**Calculated elastic constant C11, mean nearest-neighbour distance and elastic constant C12 of crystals that contain zinc**

All entries in the table below, the elastic constant C11, mean nearest-neighbour distance and elastic constant C12 of 8 crystals that contain zinc, are results of calculations with PBEsol performed in VASP 6.6.1.

```
crystal        structure  C11 (GPa)  mean nearest-neighbour distance (Å)  C12 (GPa)
ZnGaNi2           P4/mmm     180.42                                2.466      170.7
RbZnBr3         P6_3/mmc      30.53                                2.816       11.4
ZnAgAs      half-Heusler      90.56                                2.643       74.6
BaZn2Si2          I4/mmm     128.10                                2.665       34.6
Zn3Cd3SeS5          P3m1      95.86                                2.381       52.3
Zn2PBr             P-6m2      67.19                                2.484       78.0
LiZnSb      half-Heusler      76.88                                2.730       32.8
MgSc4ZnO8          F-43m     233.23                                2.044      119.7
```

The mean nearest-neighbour distance is largest for RbZnBr3 (2.816 Å) and smallest for MgSc4ZnO8 (2.044 Å). As a rule, crystals with a higher elastic constant C12 tend to have a smaller mean nearest-neighbour distance, though the tendency is not strict. One exception is Zn2PBr: its elastic constant C12 of 78.0 GPa is higher than that of Zn3Cd3SeS5 (52.3 GPa), but its mean nearest-neighbour distance, 2.484 Å, is larger than the 2.381 Å of Zn3Cd3SeS5.